## Results for crystals of three elements: Debye temperature, shear modulus and minimum optical phonon frequency

For 16 crystals of three elements, the table gives the Debye temperature, shear modulus and minimum optical phonon frequency as calculated with MACE-MPA-0. The calculations were run in MACE.

| crystal | elastic Debye temperature (K) | shear modulus (GPa) | min. optical phonon at Γ (cm⁻¹) |
|---|---|---|---|
| NbPtSi (half-Heusler) | 181 | 19 | 183.00 |
| CoWGe (P3_112) | 201 | 26 | 55.46 |
| CaZrSb2 (R-3m) | 260 | 32 | 110.20 |
| BeTeO4 (I-4) | 307 | 20 | 164.59 |
| TaNb3N4 (P3m1) | 323 | 42 | 60.78 |
| GaPO4 (I-4) | 351 | 21 | 124.18 |
| MnNi2Pt (C2/m) | 367 | 79 | 96.54 |
| Co2CuPt (Cm) | 367 | 82 | 101.33 |
| SrRuO3 (cubic perovskite) | 440 | 58 | 81.06 |
| TaNbP2 (P-6m2) | 463 | 110 | 109.38 |
| MnCo5Ni2 (I4/mmm) | 506 | 101 | 98.39 |
| TiMoN2 (P4/mmm) | 519 | 80 | -162.50 |
| TaVN2 (Pmm2) | 534 | 129 | 136.55 |
| Hf3TiC4 (Pm-3m) | 612 | 197 | 145.40 |
| MgAs2O6 (Cmmm) | 665 | 93 | 43.17 |
| VWC2 (P-3m1) | 686 | 212 | 148.27 |

In this table, a higher Debye temperature mostly goes along with a higher shear modulus. One exception is BeTeO4 compared with CoWGe: its Debye temperature is higher, 307 K against 201 K, but its shear modulus of 20 GPa is lower than the 26 GPa of CoWGe. The shear modulus ranges from 19 GPa for NbPtSi to 212 GPa for VWC2.

In the phonon table, a negative frequency stands for an imaginary one. An imaginary frequency means that the structure is not stable in this form.